## Calculated outward shift of the neighbours and maximum shift of a host atom of zinc vacancies

What follows is a set of 9 zinc vacancies, with the outward shift of the neighbours and maximum shift of a host atom of each worked out by calculation with PBEsol in VASP.

| crystal | crystal structure | defect | mean outward shift of neighbours (Å) | max. shift of a host atom (Å) |
|---|---|---|---|---|
| ZnSe2 | Pa-3 | Zn vacancy, cell of 23 atoms | -0.03 | 0.058 |
| Mg3ZnS4 | Cmmm | Zn vacancy, cell of 31 atoms | 0.10 | 0.103 |
| TiZn | CsCl type | Zn vacancy, cell of 31 atoms | -0.13 | 0.130 |
| MgZn5Se3S3 | P3m1 | Zn vacancy (site 4 of 5), cell of 35 atoms | -0.15 | 0.162 |
| Ca2ZnN2 | I4/mmm | Zn vacancy, cell of 24 atoms | 0.20 | 0.202 |
| Zn3SeS2 | R3m | Zn vacancy (site 5 of 6), cell of 35 atoms | -0.08 | 0.227 |
| RbZn4As3 | P4/mmm | Zn vacancy, cell of 31 atoms | -0.09 | 0.242 |
| Zn6TeSe3S2 | Pm | Zn vacancy (site 1 of 6), cell of 23 atoms | -0.15 | 0.288 |
| Zn3CdO4 | Amm2 | Zn vacancy (site 2 of 2), cell of 31 atoms | 0.23 | 0.588 |

Knowing the maximum shift of a host atom of a crystal in this table tells one little about its outward shift of the neighbours.